This table gathers calculated values of the ionisation energy, surface energy and mean nearest-neighbour distance for 18 films with (001) faces. All of them come from PBEsol calculations run in Quantum ESPRESSO.

```
crystal         crystal structure    film  ionisation energy (eV)  surface energy (J/m²)  mean nearest-neighbour distance (Å)
CsCl(001)               rock salt   6.9 Å                   5.805                  0.095                                3.356
KCl(001)                rock salt   6.2 Å                   6.253                  0.129                                3.081
NaBr(001)               rock salt   5.9 Å                   6.529                  0.139                                2.915
NaCl(001)               rock salt   5.6 Å                   6.813                  0.165                                2.767
NaVO3(001)                   C2/c   8.3 Å                   6.998                  0.399                                1.819
CaSe(001)               rock salt  14.7 Å                   4.775                  0.434                                2.904
NaZnF3(001)                  Pnma   5.4 Å                   7.175                  0.466                                2.030
Sb2O3(001)                   Pccn   8.1 Å                   5.785                  0.759                                2.007
BaLa2HfO6(001)             P2_1/c  17.4 Å                   4.015                  1.043                                2.183
ZrGeO4(001)                I4_1/a  10.5 Å                   7.560                  1.087                                1.833
SrMgO2(001)                  Pnma  16.3 Å                   5.534                  1.181                                2.112
TiO2(001)                I4_1/amd  14.3 Å                   6.235                  1.193                                1.928
GeO2(001)                  rutile   5.8 Å                   8.151                  1.315                                1.800
ScN(001)                rock salt   6.7 Å                   3.535                  1.361                                2.179
AlN(001)                rock salt   6.1 Å                   4.947                  1.587                                2.008
HfO2(001)                    Pbca  10.1 Å                   7.243                  1.800                                2.029
BeO(001)                 P4_2/mnm  10.8 Å                   7.047                  1.901                                1.588
SiGeO4(001)               P-42_1m  11.2 Å                   6.436                  2.618                                1.797
```

Across the table, crystals with a higher surface energy mostly have a smaller mean nearest-neighbour distance, although the link is not strict. The tendency does not hold for ScN(001) and NaVO3(001). Here the crystal with the higher surface energy is ScN(001) (1.361 J/m² against 0.399 J/m²), but the mean nearest-neighbour distance of ScN(001) (2.179 Å) is larger than that of NaVO3(001) (1.819 Å). The comparison of HfO2(001) with ZrGeO4(001) gives another exception. Although the surface energy of HfO2(001) is higher at 1.800 J/m², against 1.087 J/m² for ZrGeO4(001), its mean nearest-neighbour distance of 2.029 Å is larger than the 1.833 Å found for ZrGeO4(001). The highest surface energy in this set belongs to SiGeO4(001) (2.618 J/m²), and the lowest surface energy belongs to CsCl(001) (0.095 J/m²). The 3 crystals that contain chlorine have a mean surface energy of 0.130 J/m², while the remaining crystals average 1.152 J/m².